Films with (10-10) faces: calculated electron affinity, ionisation energy and band gap

For 9 films with (10-10) faces, the electron affinity, ionisation energy and band gap were calculated with PBE+D3(BJ) using VASP 6.6.1, and the results are collected in the table. The geometries came from an earlier relaxation with PBE.

```json
[
  {"crystal": "AlN(10-10)", "crystal structure": "wurtzite", "film": "10.8 Å", "electron affinity (eV)": 3.010, "ionisation energy (eV)": 5.6, "band gap (eV)": 2.62},
  {"crystal": "GaN(10-10)", "crystal structure": "wurtzite", "film": "5.6 Å", "electron affinity (eV)": 3.923, "ionisation energy (eV)": 5.7, "band gap (eV)": 1.79},
  {"crystal": "MgZnO2(10-10)", "crystal structure": "R-3m", "film": "3.5 Å", "electron affinity (eV)": 4.071, "ionisation energy (eV)": 5.4, "band gap (eV)": 1.38},
  {"crystal": "GaP(10-10)", "crystal structure": "wurtzite", "film": "10.1 Å", "electron affinity (eV)": 3.790, "ionisation energy (eV)": 5.3, "band gap (eV)": 1.46},
  {"crystal": "CdS(10-10)", "crystal structure": "wurtzite", "film": "10.9 Å", "electron affinity (eV)": 4.500, "ionisation energy (eV)": 6.0, "band gap (eV)": 1.45},
  {"crystal": "ZnO(10-10)", "crystal structure": "wurtzite", "film": "5.7 Å", "electron affinity (eV)": 4.534, "ionisation energy (eV)": 5.8, "band gap (eV)": 1.30},
  {"crystal": "Si5SnC6(10-10)", "crystal structure": "P31m", "film": "14.3 Å", "electron affinity (eV)": 4.116, "ionisation energy (eV)": 5.9, "band gap (eV)": 1.74},
  {"crystal": "SiC(10-10)", "crystal structure": "wurtzite", "film": "10.7 Å, H-capped", "electron affinity (eV)": 2.191, "ionisation energy (eV)": 5.0, "band gap (eV)": 2.76},
  {"crystal": "AlAs(10-10)", "crystal structure": "wurtzite", "film": "3.5 Å", "electron affinity (eV)": 3.239, "ionisation energy (eV)": 5.6, "band gap (eV)": 2.38}
]
```

Crystals with a larger electron affinity mostly had a smaller band gap. Comparing GaN(10-10) with GaP(10-10) went against the tendency: the electron affinity of GaN(10-10) was larger (3.923 eV against 3.790 eV), yet its band gap was larger (1.79 eV against 1.46 eV). SiC(10-10) gave the largest band gap of all the crystals listed (2.76 eV), and ZnO(10-10) gave the smallest band gap (1.30 eV).